Calculations with rev-vdW-DF2 in CP2K gave electron affinity, band gap and ionisation energy for 8 films with (001) faces. The table collects the results. The crystal structures had been relaxed beforehand with PBEsol.

<table>
<tr><th>crystal</th><th>crystal structure</th><th>film</th><th>electron affinity (eV)</th><th>band gap (eV)</th><th>ionisation energy (eV)</th></tr>
<tr><td>SiO2(001)</td><td>P4_12_12</td><td>7.0 Å</td><td>4.35</td><td>3.91</td><td>8.257</td></tr>
<tr><td>TaNO(001)</td><td>C2/m</td><td>6.4 Å</td><td>4.29</td><td>1.96</td><td>6.245</td></tr>
<tr><td>BaO(001)</td><td>rock salt</td><td>11.2 Å</td><td>1.49</td><td>1.83</td><td>3.321</td></tr>
<tr><td>Sc4InN5(001)</td><td>I4/m</td><td>4.5 Å</td><td>2.62</td><td>1.50</td><td>4.119</td></tr>
<tr><td>ScAlN2(001)</td><td>I4_1/amd</td><td>6.3 Å</td><td>2.58</td><td>1.45</td><td>4.026</td></tr>
<tr><td>LiAgF4(001)</td><td>P2_1/c</td><td>8.1 Å</td><td>8.23</td><td>1.15</td><td>9.386</td></tr>
<tr><td>TaInSe2S2(001)</td><td>P2_1/c</td><td>6.3 Å</td><td>4.98</td><td>0.84</td><td>5.817</td></tr>
<tr><td>GaInO3(001)</td><td>C2/m</td><td>11.8 Å</td><td>6.22</td><td>0.57</td><td>6.789</td></tr>
</table>

Of the crystals in the table, LiAgF4(001) has the highest ionisation energy, at 9.386 eV. The lowest ionisation energy belongs to BaO(001), at 3.321 eV. Where the electron affinity is larger, the ionisation energy is usually higher too. Compare TaInSe2S2(001) with SiO2(001). The electron affinity of TaInSe2S2(001) is larger: 4.98 eV against 4.35 eV. The ionisation energy of TaInSe2S2(001) is lower: 5.817 eV against 8.257 eV. Averaged over the 3 crystals that contain nitrogen, the ionisation energy is 4.797 eV. Averaged over the others, it is 6.714 eV.